The maximum gap near the Fermi level, distance to the site's neighbours and change in volume per atom given here for 9 beryllium-doped crystals were obtained by calculation, with r2SCAN as the method and the unnamed code as the code.

| crystal | crystal structure | defect | max. gap near the Fermi level (eV) | mean distance to neighbours (Å) | change in volume (%) |
|---|---|---|---|---|---|
| ZnTe | wurtzite | Be-doped, cell of 36 atoms | 1.93 | 2.49 | -1.240 |
| Ga3In2Sb5 | C2 | Be-doped, cell of 30 atoms | 0.46 | 2.48 | -1.873 |
| BSb | zinc blende | Be-doped, cell of 32 atoms | 0.77 | 2.34 | 1.133 |
| MgSiP2 | I-42d | Be-doped, cell of 40 atoms | 1.64 | 2.29 | -1.943 |
| Ge | diamond | Be-doped, cell of 32 atoms | 0.37 | 2.26 | -1.547 |
| Mg2CdSeS2 | Cmc2_1 | Be-doped, cell of 36 atoms | 2.91 | 2.21 | -2.342 |
| ZnS | wurtzite | Be-doped, cell of 36 atoms | 2.91 | 2.16 | -1.603 |
| SiO2 | P3_221 | Be-doped, cell of 27 atoms | 5.24 | 1.59 | 2.437 |
| GaBO3 | R-3c | Be-doped, cell of 40 atoms | 4.68 | 1.52 | 0.753 |

- For most pairs of crystals in the table, the one whose distance to the site's neighbours is larger has the smaller maximum gap near the Fermi level.
- The tendency does not hold for Be-doped ZnTe and Be-doped Ge. Here the crystal with the larger distance to the site's neighbours is Be-doped ZnTe (2.49 Å against 2.26 Å), but the maximum gap near the Fermi level of Be-doped ZnTe (1.93 eV) is larger than that of Be-doped Ge (0.37 eV).
- Looking at the distance to the site's neighbours column, Be-doped ZnTe stands at the top with 2.49 Å, whereas Be-doped GaBO3, at 1.52 Å, has the smallest distance to the site's neighbours of the table.